The following table summarizes the maximum shift of a host atom and maximum gap near the Fermi level calculated for 9 point defects in crystals that contain phosphorus, where every calculation used LDA in CP2K.

| crystal | crystal structure | defect | max. shift of a host atom (Å) | max. gap near the Fermi level (eV) |
|---|---|---|---|---|
| AlGaSbP | R3m | Ga-on-Al antisite, cell of 28 atoms | 0.015 | 0.3 |
| Al4As3P | R3m | P-on-As antisite (site 1 of 3), cell of 32 atoms | 0.067 | 1.4 |
| Al4AsP3 | I-42m | O interstitial, −0.5% biaxial strain in the (001) plane, cell of 41 atoms | 0.433 | 1.5 |
| ZnGeP2 | I-42d | Cu interstitial, cell of 33 atoms | 0.092 | 0.7 |
| Ga2AsP | P-4m2 | P-on-As antisite, cell of 32 atoms | 0.064 | 1.1 |
| Al2GaAsP2 | P3m1 | Ga vacancy, cell of 23 atoms | 0.249 | 0.9 |
| Al4SbAs2P | P-42m | As-on-Sb antisite, cell of 64 atoms | 0.133 | 0.7 |
| AlIn4As4P | Cm | Al-on-In antisite (site 2 of 4), cell of 30 atoms | 0.144 | 0.2 |
| GaIn5P6 | P-4m2 | Ga-on-In antisite (site 3 of 3), cell of 24 atoms | 0.142 | 0.6 |

Comparing the maximum gap near the Fermi level with the maximum shift of a host atom, we find no clear trend in this table.